Crystals that contain gallium: effective hole mass, volume per atom and formation energy

This table gives calculated effective hole mass, volume per atom and formation energy for 14 crystals that contain gallium. The calculations used LDA and were run in SIESTA 5.4.2.

| crystal | hole mass (mₑ) | volume per atom (Å³) | formation energy (eV/atom) |
|---|---|---|---|
| ZnAlGaSe4 (I-4) | 0.32 | 23.124 | -0.70 |
| AlGa6InO12 (P1) | 3.34 | 10.551 | -2.26 |
| ScAl6GaN8 (P1) | 2.00 | 10.773 | -1.79 |
| Al3Ga3P5N (Pmm2) | 0.30 | 18.384 | -0.47 |
| NaLiGa2Te4 (I-4) | 0.36 | 30.985 | -0.55 |
| Ga2B2PN3 (Pmm2) | 0.96 | 12.895 | -0.32 |
| Al5Ga2InTe3Se5 (Pm) | 0.26 | 26.822 | -0.51 |
| Ga3InSe2S2 (P3m1) | 0.23 | 23.089 | -0.65 |
| Al2Ga5InS8 (P3m1) | 0.46 | 21.055 | -0.87 |
| AlGa2In2As5 (P1) | 0.07 | 24.478 | -0.32 |
| GaAs (wurtzite) | 0.08 | 22.374 | -0.32 |
| YSc2GaN4 (P1) | 0.36 | 11.532 | -1.91 |
| Sc4GaN5 (R3m) | 2.16 | 13.366 | -1.88 |
| GaP (wurtzite) | 0.25 | 19.891 | -0.39 |

By effective hole mass, AlGa6InO12 comes out on top with 3.34 mₑ and AlGa2In2As5 at the bottom with 0.07 mₑ. Ordering the crystals by rising effective hole mass puts them roughly in order of falling formation energy.

Ga2B2PN3 and Ga3InSe2S2 run the other way. The effective hole mass of Ga2B2PN3, at 0.96 mₑ, is larger than the 0.23 mₑ of Ga3InSe2S2, yet the formation energy of Ga2B2PN3 is higher, at -0.32 eV/atom against -0.65 eV/atom. In the table, 3 crystals contain scandium. Their mean effective hole mass is 1.51 mₑ, compared with 0.60 mₑ for the rest.